Crystals of space group P2 and their calculated shear modulus, transverse speed of sound, volume per atom and lattice parameter b

For 8 crystals of space group P2, we calculated the shear modulus, transverse speed of sound, volume per atom and lattice parameter b with MACE-MPA-0+D3(BJ), using MACE 0.3.16. The results are collected in the table below.

```json
[
  {"crystal": "Sc2TaNbO8", "shear modulus (GPa)": 66.8, "transverse speed of sound (km/s)": 3.402, "volume per atom (Å³)": 11.791, "b (Å)": 5.73},
  {"crystal": "Y2TaNbO8", "shear modulus (GPa)": 65.0, "transverse speed of sound (km/s)": 3.176, "volume per atom (Å³)": 12.451, "b (Å)": 5.47},
  {"crystal": "KNa5Sb2O8", "shear modulus (GPa)": 38.7, "transverse speed of sound (km/s)": 3.024, "volume per atom (Å³)": 12.886, "b (Å)": 6.71},
  {"crystal": "ScTa2InO8", "shear modulus (GPa)": 67.8, "transverse speed of sound (km/s)": 3.013, "volume per atom (Å³)": 12.034, "b (Å)": 5.77},
  {"crystal": "La2TaNbO8", "shear modulus (GPa)": 57.8, "transverse speed of sound (km/s)": 2.913, "volume per atom (Å³)": 13.810, "b (Å)": 5.72},
  {"crystal": "LuScTa2O8", "shear modulus (GPa)": 62.3, "transverse speed of sound (km/s)": 2.769, "volume per atom (Å³)": 12.088, "b (Å)": 5.73},
  {"crystal": "K5NaSb2O8", "shear modulus (GPa)": 26.5, "transverse speed of sound (km/s)": 2.638, "volume per atom (Å³)": 16.066, "b (Å)": 7.45},
  {"crystal": "K3Na3Sb2O8", "shear modulus (GPa)": 20.3, "transverse speed of sound (km/s)": 2.277, "volume per atom (Å³)": 14.809, "b (Å)": 7.20}
]
```

In general, the shear modulus is higher where the transverse speed of sound is higher, with some exceptions. An example that departs from the trend is Y2TaNbO8. Its transverse speed of sound of 3.176 km/s lies above the 3.013 km/s of ScTa2InO8, yet its shear modulus is lower: 65.0 GPa against 67.8 GPa. The transverse speed of sound falls steadily through the series Sc2TaNbO8 3.402 km/s, Y2TaNbO8 3.176 km/s, La2TaNbO8 2.913 km/s, in which one element moves down its group. A similar transverse speed of sound does not imply a similar shear modulus, as KNa5Sb2O8 and ScTa2InO8 show: 3.024 km/s and 3.013 km/s in transverse speed of sound, but 38.7 GPa and 67.8 GPa in shear modulus. Averaged over the 3 crystals that contain niobium, the transverse speed of sound is 3.164 km/s. For the remaining crystals, the average is 2.744 km/s.

Whether each of these crystals can actually be made is not shown by such calculations. Some of them are known only on paper.